Density and lattice parameter b across a set of crystals of space group P2/m that contain nitrogen

Using UPET 0.3.1 with PET-OMat-S, the density and lattice parameter b were calculated for 8 crystals of space group P2/m that contain nitrogen, and the results are collected in the table below.

| crystal | density (g/cm³) | b (Å) |
|---|---|---|
| HfTiCr2N4 | 8.26 | 3.084 |
| Zr2TiCrN4 | 6.56 | 3.145 |
| CaZn2N2 | 4.74 | 3.336 |
| Li4ScNbN4 | 3.78 | 3.208 |
| Sc2GaInN4 | 5.96 | 3.223 |
| Hf2VN3 | 11.37 | 3.150 |
| SrZn2N2 | 5.34 | 3.426 |
| Zr2CrMo5N8 | 8.23 | 2.914 |

The lattice parameter b ranges from 2.914 Å for Zr2CrMo5N8 up to 3.426 Å for SrZn2N2. As a rough trend, the lattice parameter b is smaller for crystals whose density is higher. An exception is Hf2VN3: its density is higher than that of Zr2CrMo5N8 (11.37 g/cm³ against 8.23 g/cm³), yet its lattice parameter b is larger (3.150 Å against 2.914 Å). SrZn2N2 and Li4ScNbN4 also go against the tendency. Although SrZn2N2 has a higher density than Li4ScNbN4, at 5.34 g/cm³ versus 3.78 g/cm³, the lattice parameter b of SrZn2N2 is larger, with 3.426 Å against 3.208 Å for Li4ScNbN4.